### The gap between filled and empty levels, defect formation energy and maximum atomic spin moment of hydrogen interstitials in crystals that contain selenium

The table below lists the gap between filled and empty levels, defect formation energy and maximum atomic spin moment of 7 hydrogen interstitials in crystals that contain selenium. All values were calculated with PBEsol in VASP.

| crystal | crystal structure | defect | gap between filled and empty levels (eV) | defect formation energy (eV) | max. spin moment of an atom (μB) |
|---|---|---|---|---|---|
| SrSe | I4/mmm | H interstitial, +3% biaxial strain in the (001) plane, cell of 33 atoms | 0.51 | 1.665 | 0.192 |
| Cs2Se | Pnma | H interstitial, cell of 25 atoms | 0.41 | 1.415 | 0.185 |
| BaSe | rock salt | H interstitial, cell of 33 atoms | 0.41 | 1.575 | 0.175 |
| MnSe | rock salt | H interstitial, cell of 29 atoms | 0.17 | 1.205 | 4.082 |
| ZnBeSe2 | R3m | H interstitial, cell of 29 atoms | 0.52 | 1.959 | 0.217 |
| MgZnSe2 | P3m1 | H interstitial, cell of 37 atoms | 0.59 | 1.868 | 0.230 |
| ZnSe | zinc blende | H interstitial, cell of 33 atoms | 0.00 | 2.185 | 0.213 |

If you compare the gap between filled and empty levels with the defect formation energy, no clear pattern shows up in this table. The largest gap between filled and empty levels belongs to the H interstitial in MgZnSe2 (0.59 eV), and the smallest to the H interstitial in ZnSe (0.00 eV). All defects here are neutral, and their energies are for atoms exchanged with the pure elements.